### Distance to the site's neighbours and change in volume per atom for a set of point defects in crystals that contain platinum

The table lists the distance to the site's neighbours and change in volume per atom of 17 point defects in crystals that contain platinum. All values were calculated with PET-OMat-S in UPET.

| crystal | crystal structure | defect | mean distance to neighbours (Å) | change in volume (%) |
|---|---|---|---|---|
| PtIrSi2 | Pmn2_1 | 25% Ru | 2.652 | -0.490 |
| Al3NiCuPt | R3m | 25% Pb | 2.776 | 3.684 |
| ZrTiPt2Si4 | Pm | 25% Au | 2.722 | 1.772 |
| Fe5Co4Pt | P4/mmm | 12.5% Ni | 2.609 | -0.044 |
| PdPtSi2 | Cc | 6.25% Ga | 2.664 | 0.404 |
| Al4CuPt | I422 | In-doped, cell of 24 atoms | 3.086 | 1.749 |
| ZnAgPt2 | Pmmm | In-doped, +1% biaxial strain in the (100) plane, cell of 32 atoms | 2.851 | 0.516 |
| ZrTiPt2Si2 | Pmn2_1 | Ge-doped, cell of 24 atoms | 2.673 | 0.714 |
| InCuAgPt | Pmmm | 12.5% Au | 2.899 | 0.713 |
| Fe4Ni7Pt5 | Cmm2 | 20% Ir | 2.597 | -2.382 |
| LaGa2Pt3 | P6/mmm | 8.33% Al | 2.582 | -0.101 |
| CoNiPt | P3m1 | 25% Cu | 2.627 | 0.649 |
| Fe2NiPt | Cmmm | 25% Co | 2.612 | 0.075 |
| PtSnS | P2_13 | As-doped, cell of 24 atoms | 2.552 | 0.699 |
| PtAs2 | Pa-3 | Ir-doped, cell of 24 atoms | 2.495 | -0.574 |
| Ti2Ga2PtRh | P-6m2 | 25% Nb | 2.874 | 0.944 |
| Pt2Bi2O7 | Fd-3m | Ga-doped, cell of 44 atoms | 2.046 | -0.799 |

Among these crystals, In-doped Al4CuPt has the largest distance to the site's neighbours (3.086 Å) and Ga-doped Pt2Bi2O7 the smallest distance to the site's neighbours (2.046 Å). The distance to the site's neighbours mostly follows the change in volume per atom. A larger change in volume per atom usually comes with a larger distance to the site's neighbours. As-doped PtSnS and PtIrSi2 with 25% Ru go against this. Although As-doped PtSnS has the larger change in volume per atom of the two (0.699 % and -0.490 %), its distance to the site's neighbours of 2.552 Å is smaller than the 2.652 Å of PtIrSi2 with 25% Ru. The 3 crystals that contain copper have a mean distance to the site's neighbours of 2.920 Å. For the others, the mean is 2.611 Å.